The change in volume per atom, substitution energy and distance to the site's neighbours of point defects in crystals that contain gallium

Here we turn to 11 point defects in crystals that contain gallium. Their change in volume per atom, substitution energy and distance to the site's neighbours, as calculated with PET-OMat-S+D3(BJ) in UPET, are listed in the table that follows.

```
crystal    crystal structure                                                              defect  change in volume (%)  substitution energy (eV)  mean distance to neighbours (Å)
Ga2InAs3                P3m1                                           C-doped, cell of 36 atoms                 −3.29                      2.13                           2.1364
CsKGaAgF6              F-43m                                          Rb-doped, cell of 40 atoms                 −0.95                     −0.03                           3.0442
Ga4TeSe2S               P3m1                                          Sb-doped, cell of 32 atoms                 −0.67                      1.05                           2.6354
Ga3InSe3S               P3m1  Cd-doped, +2% biaxial strain in the (0001) plane, cell of 32 atoms                 −0.61                      0.77                           2.6233
GaIn2AsP2                 Cm                                          Cd-doped, cell of 36 atoms                 −0.17                      0.59                           2.5594
Ga3InAs4                Amm2                                          Sn-doped, cell of 32 atoms                  0.34                      0.37                           2.6087
AlGa4P5                  R3m                                          Si-doped, cell of 30 atoms                  0.96                      2.27                           2.3792
AlGa3P4                P-43m                                          Cd-doped, cell of 32 atoms                  1.44                      1.69                           2.4990
GaIn3Se4                P3m1                                          Pb-doped, cell of 32 atoms                  2.05                      1.04                           2.8390
GaAs             zinc blende                                          Bi-doped, cell of 32 atoms                  2.16                      1.15                           2.6645
MgGa2GeN4               Pmm2   Bi-doped, +2% biaxial strain in the (001) plane, cell of 32 atoms                  2.66                      3.47                           2.2025
```

We can see a general tendency here: where the substitution energy is higher, the distance to the site's neighbours is mostly smaller. Looking closely, Bi-doped GaAs and Cd-doped GaIn2AsP2 do not fit the pattern. The substitution energy is 1.15 eV for Bi-doped GaAs and 0.59 eV for Cd-doped GaIn2AsP2, while the distance to the site's neighbours is 2.6645 Å for Bi-doped GaAs and 2.5594 Å for Cd-doped GaIn2AsP2, so the distance to the site's neighbours of Bi-doped GaAs is larger. We treat the defects as neutral, with energies that refer to exchanging atoms with the pure elements.